**Elastic constant C12, heat capacity at 300 K and entropy at 298 K of crystals of three elements**

Here you will find calculated values of the elastic constant C12, heat capacity at 300 K and entropy at 298 K for 8 crystals of three elements. The calculations were done with PET-OMAD-S in UPET 0.3.1.

| crystal | structure | C12 (GPa) | isobaric heat capacity at 300 K (J/(K·mol of atoms)) | entropy at 298 K (J/(K·mol of atoms)) |
|---|---|---|---|---|
| BPO4 | I-4 | -38.52 | 13 | 10.80 |
| CaCN2 | R-3m | 37.23 | 17 | 18.35 |
| LiGaS2 | I-42d | 29.05 | 22 | 25.84 |
| CdGeP2 | I-42d | 58.14 | 22 | 30.79 |
| CaCo2Ge2 | I4/mmm | 71.01 | 23 | 28.60 |
| NbCo2Rh | P4/mmm | 189.23 | 23 | 28.66 |
| TiAlAu2 | Heusler | 137.15 | 25 | 42.87 |
| CuAuSn | I4/mmm | 79.93 | 25 | 45.91 |

There is a tendency, with some exceptions, for the entropy at 298 K to be higher in crystals where the heat capacity at 300 K is higher. CaCo2Ge2 and CdGeP2 go against this tendency. The heat capacity at 300 K of CaCo2Ge2 (23 J/(K·mol of atoms)) is higher than that of CdGeP2 (22 J/(K·mol of atoms)), yet its entropy at 298 K (28.60 J/(K·mol of atoms)) is lower than the entropy at 298 K of CdGeP2 (30.79 J/(K·mol of atoms)). CuAuSn has the highest entropy at 298 K in this set, 45.91 J/(K·mol of atoms), while BPO4 has the lowest, 10.80 J/(K·mol of atoms).